The following table gives density, minimum optical phonon frequency and maximum zone-centre phonon frequency without LO shift for 6 crystals of space group R3 that contain nitrogen, as calculated by Quantum ESPRESSO at the PBEsol level.

```
crystal,density (g/cm³),min. optical phonon at Γ (cm⁻¹),"max. phonon at Γ, no LO shift (cm⁻¹)"
Hf3Sn3N8,7.84,61.2,776.97
Hf3Ge3N8,7.75,41.6,827.16
Hf3Si3N8,7.52,84.2,902.39
Zr3Si3N8,4.79,111.0,888.73
Si3Ge3N8,4.71,171.0,903.37
B6PN5,3.38,372.2,1089.48
```

In most cases, the higher the density, the lower the minimum optical phonon frequency. The tendency does not hold for Hf3Sn3N8 compared with Hf3Ge3N8. Although Hf3Sn3N8 has the higher density (7.84 g/cm³, against 7.75 g/cm³ for Hf3Ge3N8), its minimum optical phonon frequency of 61.2 cm⁻¹ is higher than the 41.6 cm⁻¹ of Hf3Ge3N8.

The 3 crystals that contain hafnium have a mean density of 7.70 g/cm³. For the others, the mean is 4.29 g/cm³. Series with one element changing down a group: Hf3Si3N8 7.52 g/cm³, Hf3Ge3N8 7.75 g/cm³, Hf3Sn3N8 7.84 g/cm³. Density rises monotonically. Density: maximum 7.84 g/cm³ for Hf3Sn3N8, minimum 3.38 g/cm³ for B6PN5.